### Films that contain zirconium: density of states near the Fermi level and work function

The density of states near the Fermi level and work function of 8 films that contain zirconium fill the table below. None of these numbers is measured. SIESTA 5.4.2 computes them all with PBE. Before these calculations, PBEsol relaxes the crystal structures.

```
crystal          crystal structure    film  DOS within 0.2 eV of the Fermi level (states/eV per atom)  work function (eV)
ZrHfTi2N4(100)              I4/mmm   8.8 Å                                                       0.47                2.12
Zr4AuP(101)                 P4/mcc   6.2 Å                                                       1.14                2.93
ZrRuAs(10-10)                P-62m  22.7 Å                                                       0.63                3.26
Zr3Hf2C2N3(010)               Immm   4.6 Å                                                       0.25                2.10
Zr3CN(0001)                    R-3  10.5 Å                                                       0.72                4.11
ZrMoP(10-10)                 P-62m  17.9 Å                                                       0.50                3.29
ZrHfCN(110)                 P4/mmm   4.6 Å                                                       0.32                2.31
ZrTaN(100)                  P4/nmm   6.2 Å                                                       1.02                3.29
```

Where the density of states near the Fermi level is higher, the work function tends to be larger too. Compare Zr4AuP(101) with ZrMoP(10-10). The density of states near the Fermi level is higher for Zr4AuP(101), 1.14 states/eV per atom against 0.50 states/eV per atom, and still the work function of Zr4AuP(101) is smaller: 2.93 eV against 3.29 eV. Between Zr3Hf2C2N3(010), at 2.10 eV, and Zr3CN(0001), at 4.11 eV, lie the work functions of all the other crystals.